Computed maximum gap near the Fermi level, defect formation energy and maximum atomic spin moment for a set of sodium vacancies

For 10 sodium vacancies, the maximum gap near the Fermi level, defect formation energy and maximum atomic spin moment listed here were obtained from calculations with PBEsol, carried out in VASP 6.6.1.

| crystal | crystal structure | defect | max. gap near the Fermi level (eV) | defect formation energy (eV) | max. spin moment of an atom (μB) |
|---|---|---|---|---|---|
| Na2SeO3 | P321 | Na vacancy (site 1 of 3), cell of 35 atoms | 4.08 | 3.78 | 0.0 |
| NaLiTa2O6 | R3 | Na vacancy, cell of 39 atoms | 4.48 | 5.10 | 0.1 |
| NaSbO3 | R-3 | Na vacancy, cell of 39 atoms | 2.76 | 5.32 | 0.1 |
| Na4SiO4 | P-1 | Na vacancy (site 1 of 4), cell of 35 atoms | 3.38 | 3.65 | 0.1 |
| KNaTiO3 | C2/c | Na vacancy, cell of 35 atoms | 3.64 | 4.11 | 0.1 |
| Na3BrCl2 | I4/mmm | Na vacancy (next to 4 Br and 2 Cl), cell of 29 atoms | 4.58 | 4.52 | 0.1 |
| Na2H6SeSO10 | P1 | Na vacancy (site 1 of 2), cell of 39 atoms | 3.98 | 5.78 | 0.2 |
| Na3CuO2 | Ibam | Na vacancy (11-fold site), cell of 23 atoms | 1.33 | 1.43 | 0.3 |
| Na3ClO | Pm-3m | Na vacancy, cell of 34 atoms | 2.17 | 2.69 | 0.3 |
| NaMnO2 | P-1 | Na vacancy, cell of 23 atoms | 0.57 | 1.64 | 3.5 |

As a rule, the maximum gap near the Fermi level and the maximum atomic spin moment move in opposite directions in this table, although individual crystals may depart from this. The tendency does not hold for the Na vacancy in Na2H6SeSO10 and the Na vacancy in NaSbO3. With a maximum gap near the Fermi level of 3.98 eV, the Na vacancy in Na2H6SeSO10 lies above the Na vacancy in NaSbO3 at 2.76 eV, yet the maximum atomic spin moment of the Na vacancy in Na2H6SeSO10 is larger, with 0.2 μB against 0.1 μB. Of the crystals in the table, the Na vacancy in Na3BrCl2 has the largest maximum gap near the Fermi level, at 4.58 eV, and the Na vacancy in NaMnO2 the smallest, at 0.57 eV.

Only neutral defects are treated, and the pure elements serve as the reservoirs with which atoms are exchanged.